## Crystals of space group R3 compared by density, formation energy, effective electron mass and effective hole mass

For 8 crystals of space group R3, the following table gives the density, formation energy, effective electron mass and effective hole mass. All values were calculated with SCAN, using VASP.

```
crystal	density (g/cm³)	formation energy (eV/atom)	electron mass (mₑ)	hole mass (mₑ)
Si13Ge	2.575	0.004	0.264	0.2
Si13Sn	2.754	0.042	0.262	0.2
Si13C	2.455	0.052	0.274	0.3
ScAl2BiO6	6.479	-2.924	0.586	1.5
Al3BiO6	6.457	-2.722	0.617	1.7
Sc2AlBiO6	6.071	-3.054	0.764	1.8
Al3InO6	5.167	-2.973	0.388	2.1
Sc3BiO6	5.771	-3.201	1.230	7.7
```

The density ranges from 2.455 g/cm³ for Si13C to 6.479 g/cm³ for ScAl2BiO6. On the whole, the effective electron mass is larger where the density is higher, though the tendency is not without exceptions.

An exception is ScAl2BiO6: its density is higher than that of Sc3BiO6 (6.479 g/cm³ against 5.771 g/cm³), yet its effective electron mass is smaller (0.586 mₑ against 1.230 mₑ). Averaged over the 5 crystals that contain oxygen, the density is 5.989 g/cm³. Over the remaining crystals it is 2.595 g/cm³.